Table of calculated band gap, density and volume per atom: crystals that contain oxygen

This table gives calculated values, not measured ones: the band gap, density and volume per atom of 12 crystals that contain oxygen, obtained with vdW-DF in SIESTA. The formula alone fixes the mean atomic mass, so this column is not a calculated result.

```
crystal,structure,band gap (eV),density (g/cm³),mean atomic mass (u),volume per atom (Å³)
HfSnO4,Cmmm,1.79,7.6,60.20,13.2
ZnWO4,P2/c,2.76,7.3,52.20,11.8
Hf2N2O,Cmc2_1,3.30,6.5,80.20,20.6
LaTiO3,I4/mcm,0.00,6.1,46.95,12.8
LaScO3,I4/mcm,3.40,5.6,46.37,13.9
Mg2ZnCdO4,R3m,1.46,5.4,36.30,11.2
CaSnO3,cubic perovskite,0.62,4.9,41.36,14.1
SrTiO3,cubic perovskite,1.79,4.8,36.70,12.6
Ti4C3O,Cmmm,0.00,4.8,30.44,10.5
ZrSiO4,I4_1/amd,4.38,4.4,30.55,11.4
NaI3O8,P-4,2.37,4.3,44.31,17.0
TiVO4,I-4m2,0.00,3.9,27.13,11.6
```

The highest density belongs to HfSnO4 (7.6 g/cm³), the lowest to TiVO4 (3.9 g/cm³). In general, the mean atomic mass rises with the density, although not in every case. Mg2ZnCdO4 departs from this tendency: its density is higher than that of NaI3O8 (5.4 g/cm³ against 4.3 g/cm³), yet its mean atomic mass is lower (36.30 u against 44.31 u). Although NaI3O8 has the heavier atoms, it has the lower density. The reason is the volume per atom: 17.0 Å³ for NaI3O8 against 11.2 Å³ for Mg2ZnCdO4. The extra room more than offsets the extra mass.